# Calculated ionisation energy, mean nearest-neighbour distance, electron affinity and band gap for sheets that contain tellurium

This table covers 7 sheets that contain tellurium. Listed are ionisation energy, mean nearest-neighbour distance, electron affinity and band gap, calculated at the RPBE+D3 level with VASP 6.6.1.

```
crystal,form,ionisation energy (eV),mean nearest-neighbour distance (Å),electron affinity (eV),band gap (eV)
As2Te3,single layer,4.69,2.73,4.1,0.58
BiSbTe3,single layer,5.09,3.08,4.3,0.80
Bi2Te3,"parallel, Te over Bi",5.13,3.12,4.3,0.80
Bi2Sb2Te3Se3,single layer,5.26,2.93,4.5,0.75
Bi2Sb2Te3SeS2,single layer,5.27,2.84,4.6,0.70
Bi2Sb2Te3S3,single layer,5.32,2.83,4.6,0.74
BiSbTeSe2,2 layers,5.40,2.92,4.7,0.69
```

Values of ionisation energy range from 4.69 eV for As2Te3 to 5.40 eV for BiSbTeSe2. In most pairs of crystals, the one with the larger electron affinity also has the higher ionisation energy. Mean ionisation energy is 5.31 eV for the 3 crystals that contain selenium and 5.06 eV for the rest.